### A table of Young's modulus and effective electron mass for crystals that contain cadmium

Using r2SCAN as implemented in the unnamed plane-wave code, we computed the Young's modulus and effective electron mass of 15 crystals that contain cadmium, and the table shows them side by side.

| crystal | structure | Young's modulus (GPa) | electron mass (mₑ) |
|---|---|---|---|
| Mg2Zn3CdO6 | R3 | 107 | 0.25 |
| HfCd2O4 | Pbam | 135 | 0.27 |
| GaCdCuS3 | Cm | 73 | 0.14 |
| BeCd2Se2S | I-4m2 | 62 | 0.17 |
| ZnCdSeS | Pmm2 | 60 | 0.14 |
| ZnCdHgO3 | C2/m | 74 | 0.26 |
| Cd3HgTe3S | R3m | 38 | 0.08 |
| MgCd3Se2S2 | Cmm2 | 46 | 0.17 |
| ZnCdHgTe3 | P3m1 | 43 | 0.05 |
| CdSe | wurtzite | 41 | 0.10 |
| MgZnCdTe3 | P3m1 | 43 | 0.14 |
| Zn5CdS3O3 | P3m1 | 77 | 0.15 |
| MgIn4CdO8 | F-43m | 146 | 0.24 |
| Mg4ZnCdO6 | Pm | 241 | 0.32 |
| Zn3CdSeS3 | Amm2 | 72 | 0.17 |

As a rule, though not without exceptions, the Young's modulus is higher where the effective electron mass is larger. The rule does not hold for every pair. MgCd3Se2S2 has a larger effective electron mass than GaCdCuS3 (0.17 mₑ against 0.14 mₑ), yet a lower Young's modulus (46 GPa against 73 GPa).

ZnCdHgTe3 has the smallest effective electron mass in the set, 0.05 mₑ, while that of Mg4ZnCdO6 is the largest, at 0.32 mₑ. Those that contain oxygen, 6 in all, reach a mean effective electron mass of 0.25 mₑ, while the remaining crystals average 0.13 mₑ.